For 6 crystals that contain germanium, we calculated the longitudinal speed of sound, shear modulus and bulk modulus with PET-OMat-S, using UPET. The results are collected in the table that follows.

```
crystal      structure  longitudinal speed of sound (km/s)  shear modulus (GPa)  bulk modulus (GPa)
TiCo6Si5Ge       P-6m2                                 7.5                  126               198.6
Si6GeSnC4           Cm                                 7.7                   83               133.1
GeSn3C2         P6_3mc                                 4.4                   35                74.1
Pt2SiGe           Pmma                                 4.1                   47               155.5
Ni2Ge3           P-3m1                                 4.2                   16               110.7
Ni3Pd3SiGe2         Pm                                 4.9                   46               159.5
```

No crystal here exceeds TiCo6Si5Ge in shear modulus, which reaches 126 GPa, and none falls below Ni2Ge3, at 16 GPa. As a rule of thumb, the shear modulus follows the bulk modulus here. A crystal whose bulk modulus is higher mostly has a shear modulus that is higher. The tendency does not hold everywhere. Compared with Si6GeSnC4, Ni3Pd3SiGe2 has a higher bulk modulus (159.5 GPa against 133.1 GPa) but a lower shear modulus (46 GPa against 83 GPa).